Listed below are the density of states near the Fermi level, mean nearest-neighbour distance and formation energy of 13 crystals that contain hafnium, as calculated using PBEsol and the VASP 6.6.1 code.

| crystal | structure | DOS within 0.2 eV of the Fermi level (states/eV per atom) | mean nearest-neighbour distance (Å) | formation energy (eV/atom) |
|---|---|---|---|---|
| ZrHf4N5 | I4/mmm | 0.304 | 2.242 | −1.976 |
| Hf4TiN5 | I4/mmm | 0.340 | 2.187 | −1.960 |
| HfTiNbN3 | I4mm | 0.367 | 2.125 | −1.714 |
| HfTaNb2N4 | P4/mmm | 0.430 | 2.187 | −1.371 |
| HfTa3N4 | R-3m | 0.358 | 2.195 | −1.303 |
| ZrHfMo2N4 | P4/mmm | 0.633 | 2.192 | −1.127 |
| Hf3VC4 | Pm-3m | 0.326 | 2.253 | −0.779 |
| HfSnS4 | R-3m | 0.542 | 2.624 | −0.713 |
| Zr2HfWSi4 | Pm | 0.501 | 2.542 | −0.700 |
| HfTaRu4Si4 | P4/mmm | 0.568 | 2.452 | −0.564 |
| ScHfNi4 | F-43m | 0.669 | 2.547 | −0.517 |
| HfNbRe2 | C2/m | 0.533 | 2.734 | −0.144 |
| HfNiGe5 | P4/mmm | 0.652 | 2.577 | −0.079 |

The density of states near the Fermi level tends to be higher where the formation energy is higher, although the trend is not strict. Not all crystals follow this pattern. The formation energy is higher for Hf3VC4 (−0.779 eV/atom) than for HfTiNbN3 (−1.714 eV/atom), whereas the density of states near the Fermi level of Hf3VC4 (0.326 states/eV per atom) is lower than that of HfTiNbN3 (0.367 states/eV per atom). The density of states near the Fermi level ranges from 0.304 states/eV per atom for ZrHf4N5 to 0.669 states/eV per atom for ScHfNi4. The mean density of states near the Fermi level is 0.405 states/eV per atom for the 6 crystals that contain nitrogen and 0.542 states/eV per atom for the rest of the set.